For 9 point defects in crystals that contain hydrogen, the substitution energy, maximum atomic spin moment and gap between filled and empty levels given below were calculated with PBEsol using VASP 6.6.1.

```
crystal    crystal structure                      defect  substitution energy (eV)  max. spin moment of an atom (μB)  gap between filled and empty levels (eV)
GaHO2                 Pmn2_1  Mg-doped, cell of 32 atoms                      0.52                              0.14                                       0.0
Mg4H7F                  Amm2  Ag-doped, cell of 24 atoms                      3.47                              0.24                                       0.1
LiHC2O2                  P-1   N-doped, cell of 36 atoms                     -0.57                              0.26                                       0.6
CdHClO                P6_3mc  Ag-doped, cell of 32 atoms                      2.74                              0.39                                       0.0
Zn2PHO5                  P-1  Cu-doped, cell of 36 atoms                      2.25                              0.62                                       0.7
Cs2PtH6                Fm-3m  Cr-doped, cell of 36 atoms                      4.74                              2.05                                       0.0
CoH4Cl2O2               C2/m  Ni-doped, cell of 36 atoms                     -0.07                              2.52                                       0.3
MnNiHO3               Cmc2_1  Au-doped, cell of 24 atoms                      4.06                              3.50                                       0.5
MnH4Cl2O2               C2/m  Se-doped, cell of 36 atoms                      1.97                              4.45                                       0.1
```

The largest maximum atomic spin moment, 4.45 μB, belongs to Se-doped MnH4Cl2O2, the smallest, 0.14 μB, to Mg-doped GaHO2. No consistent connection between gap between filled and empty levels and maximum atomic spin moment appears in the table. All defects are neutral. Their energies are given for atoms exchanged with the pure elements.